# Results for crystals that contain tin: minimum direct gap and effective electron mass

Here we turn to 12 crystals that contain tin. Their minimum direct gap and effective electron mass, as listed in the table, come from calculations with PBEsol performed in CP2K 2026.2. Relaxation of the crystal structures had been carried out with r2SCAN before the present calculations. Only the mean atomic mass is independent of the calculations. It is obtained from the formula of each crystal.

```
crystal,structure,minimum direct gap (eV),mean atomic mass (u),electron mass (mₑ)
Na2WSnO6,R-3,3.052,44,0.58
Ba2TiSnO6,P4mm,2.982,54,0.49
Ge3Sn3N8,R-3m,0.586,49,0.13
Si2Ge3Sn,Cc,0.449,65,0.26
HfZn4SnO8,P2/m,1.660,49,0.24
Mg4HfSnO8,P2/m,3.539,37,0.38
SnSiO4,I-4,3.654,35,0.59
HfSn3O8,P2,2.301,55,0.27
Sc2ZnSnN4,Pm,0.959,41,0.18
MgSn2TeO6,Fm-3m,2.123,49,0.48
Rb2SnBr6,Fm-3m,1.127,85,0.32
Ba2Sn3PbO9,P4/mmm,1.333,65,0.19
```

Crystals with a larger effective electron mass tend to have a larger minimum direct gap as well. The tendency is not without exceptions. Thus Ba2TiSnO6 has a larger effective electron mass than Mg4HfSnO8 (0.49 mₑ against 0.38 mₑ), yet its minimum direct gap is smaller: 2.982 eV compared with 3.539 eV. The effective electron mass ranges from 0.13 mₑ for Ge3Sn3N8 to 0.59 mₑ for SnSiO4. Of the crystals listed, 8 contain oxygen. Their mean effective electron mass is 0.40 mₑ, against 0.22 mₑ for the remainder.